**Crystals of three elements: calculated net spin moment per atom, degree of spin polarisation near the Fermi level and density of states near the Fermi level**

The table below lists the net spin moment per atom, degree of spin polarisation near the Fermi level and density of states near the Fermi level of 7 crystals of three elements, all of which were calculated with rSCAN in VASP. We took the crystal structures as relaxed earlier with PBE.

```
crystal  structure  net moment per atom (μB)  degree of spin polarisation (%)  DOS within 0.2 eV of the Fermi level (states/eV per atom)
Li2VTe2      P-4m2                       0.6                              100                                                      0.336
AlCo2Ni     I4/mmm                       0.9                               67                                                      0.927
FeNiGe2     Pmc2_1                       0.4                               49                                                      0.543
MnAlGa2    Heusler                       1.0                               39                                                      0.415
Zr2MnAl    Heusler                       1.0                               18                                                      0.792
MnAlPt2    Heusler                       1.1                               17                                                      0.423
MnGaCo2    Heusler                       1.1                               10                                                      0.702
```

Taking the mean net spin moment per atom separately, we obtain 1.1 μB for the 4 crystals that contain manganese and 0.6 μB for all others. As the degree of spin polarisation near the Fermi level becomes higher, the net spin moment per atom generally becomes smaller, though a few crystals may depart from this pattern. This tendency does not hold everywhere. Li2VTe2 has a higher degree of spin polarisation near the Fermi level than FeNiGe2 (100 % against 49 %), yet its net spin moment per atom of 0.6 μB is larger than the 0.4 μB of FeNiGe2.